## Point defects in crystals that contain oxygen: maximum atomic spin moment and density of states near the Fermi level

This memo reports maximum atomic spin moment and density of states near the Fermi level for 10 point defects in crystals that contain oxygen. All values come from PBE calculations in SIESTA. The crystal structures come from an earlier relaxation with PBEsol.

```
crystal,crystal structure,defect,max. spin moment of an atom (μB),DOS within 0.4 eV of the Fermi level (states/eV per atom)
BaRuO3,cubic perovskite,"Pb-doped, cell of 35 atoms",0.965,0.6
VO2,P4_2/mnm,"N-doped, cell of 24 atoms",0.988,0.5
Al2NiO4,spinel,"Cu-doped, cell of 28 atoms",1.672,0.4
CdNi2O4,I4_1/a,"Ga-doped, cell of 28 atoms",0.909,0.4
HfVO4,Cmmm,"Ti-doped, cell of 24 atoms",1.018,0.4
TiVO4,Cmmm,"Nb-doped, cell of 24 atoms",1.210,0.3
Ba2MnFeO6,P4/mmm,4.17% F,3.018,0.3
MnO2,rutile,"Sn-doped, cell of 24 atoms",2.563,0.2
LiMg6MnO8,P4/mmm,"Cl-doped, cell of 32 atoms",4.020,0.1
Mg6ZnCrO8,P4/mmm,"N-doped, cell of 32 atoms",3.232,0.0
```

The maximum atomic spin moment ranges from 0.909 μB for Ga-doped CdNi2O4 up to 4.020 μB for Cl-doped LiMg6MnO8. Crystals with a higher density of states near the Fermi level mostly have a smaller maximum atomic spin moment. N-doped VO2 and Ga-doped CdNi2O4 go the other way. N-doped VO2 has the higher density of states near the Fermi level, 0.5 states/eV per atom against 0.4 states/eV per atom, and still its maximum atomic spin moment is larger, 0.988 μB against 0.909 μB. For the 3 crystals that contain manganese, the maximum atomic spin moment averages 3.200 μB. The rest average 1.428 μB.